This table collects 6 crystals of space group P-3m1 that contain gold together with their densities of states near the Fermi level. The values come from calculations with HSE06, run in the unnamed plane-wave code. The crystal structures themselves come from an earlier relaxation with r2SCAN, a separate method. One column is different from the rest: the mean atomic mass follows from the formula and is not a calculated result.

```
crystal,mean atomic mass (u),DOS within 0.2 eV of the Fermi level (states/eV per atom)
NiAuSn2,123.3,0.36
CoAuSn2,123.3,0.40
AuRhSn2,134.3,0.35
AuPdSn2,135.2,0.28
In2Au2Pd,146.0,0.31
In2AgAu2,146.3,0.22
```

The mean atomic mass and the density of states near the Fermi level tend to move in opposite directions: where the mean atomic mass is higher, the density of states near the Fermi level is mostly lower. The trend is not followed by In2Au2Pd and AuPdSn2. The mean atomic mass of In2Au2Pd is higher (146.0 u, against 135.2 u for AuPdSn2), while the density of states near the Fermi level of In2Au2Pd, at 0.31 states/eV per atom, is higher than the 0.28 states/eV per atom of AuPdSn2. The highest density of states near the Fermi level belongs to CoAuSn2 (0.40 states/eV per atom), and the lowest to In2AgAu2 (0.22 states/eV per atom). A similar mean atomic mass does not mean a similar density of states near the Fermi level: In2Au2Pd and In2AgAu2 have 146.0 u and 146.3 u, but 0.31 states/eV per atom and 0.22 states/eV per atom.